I ran 10 crystals of space group Pm through CP2K at the PBE level. The table gives their densities of states near the Fermi level. I didn't relax the structures with the method used here. They had been relaxed with PBEsol beforehand. The mean atomic mass only depends on the formula. It isn't one of the calculated values.

| crystal | mean atomic mass (u) | DOS within 0.2 eV of the Fermi level (states/eV per atom) |
|---|---|---|
| Pd3Pt2IrSi3 | 109.5 | 0.254 |
| VNi2Ir3SiGe2 | 102.0 | 0.611 |
| NiPd3Pt2Si3 | 94.7 | 0.214 |
| NiPtIr2Si4 | 93.8 | 0.170 |
| Ni3Cu3Sn2 | 75.5 | 0.490 |
| HfTi2WSi4 | 71.3 | 0.542 |
| Ni2Pd2Si3Ge | 60.9 | 0.327 |
| NbMo2CN2 | 54.1 | 0.417 |
| Al2Ga2AsN3 | 38.8 | 0.054 |
| MgCu3O4 | 34.9 | 0.779 |

Of all these crystals, MgCu3O4 has the highest density of states near the Fermi level and Al2Ga2AsN3 the lowest. The values are 0.779 states/eV per atom and 0.054 states/eV per atom. Sorting by mean atomic mass doesn't put the densities of states near the Fermi level in any clear order.